Films with (100) faces: maximum atomic spin moment and mean nearest-neighbour distance

8 films with (100) faces are listed below with their maximum atomic spin moment and mean nearest-neighbour distance. All values were calculated with PBE in VASP.

\begin{tabular}{lrrrr}
\hline
crystal & crystal structure & film & max. spin moment of an atom (μB) & mean nearest-neighbour distance (Å) \\
\hline
TiVO4(100) & P-42\_1m & 9.2 Å & 1.406 & 1.830 \\
Co2PdRuSi4(100) & – & 9 Å, Pd at the surface & 0.487 & 2.340 \\
FeNi(100) & P4/nmm & 7.5 Å & 2.855 & 2.411 \\
CoNiPd(100) & I4mm & 5.3 Å & 1.995 & 2.417 \\
LiFeAs(100) & P4/nmm & 3.8 Å & 2.111 & 2.428 \\
Fe2Ni3(100) & C2/m & 10.8 Å & 2.848 & 2.454 \\
Ni2Pd(100) & Immm & 5.3 Å & 0.836 & 2.479 \\
NiPd2Pt2(100) & – & 8 Å, Ni at the surface & 0.919 & 2.607 \\
\hline
\end{tabular}

Across these crystals, the maximum atomic spin moment does not follow the mean nearest-neighbour distance in any clear way.